**Minimum direct gaps of crystals that contain caesium: calculated values**

The table lists the minimum direct gaps of 10 crystals that contain caesium, as calculated with r2SCAN+rVV10 in VASP. The structures used here had been relaxed beforehand with PBEsol. The mean atomic mass is included for reference and follows from the formula rather than from the calculations.

```
crystal,structure,minimum direct gap (eV),mean atomic mass (u)
CsMnSb,P4/nmm,0.95,103
CsO,P-62m,2.41,74
CsGeI2Br,Pmmm,1.90,108
CsPbBr3,Amm2,2.10,116
CsAgO,I4/mmm,1.77,86
Cs2TiF6,P-3m1,5.51,48
Cs3Rb2I3Br2,I4/mmm,4.22,111
Cs2TaNbO6,P4/mmm,1.72,64
Cs2S3,Cmc2_1,1.70,72
CsKY2Cd2N4,I-42m,1.39,63
```

Across these crystals, the mean atomic mass gives no clear indication of the minimum direct gap. For Cs2TiF6 a minimum direct gap of 5.51 eV was obtained, the largest in the set, and for CsMnSb one of 0.95 eV, the smallest. These calculations do not establish that all of the crystals can be made. Some of them exist only on paper.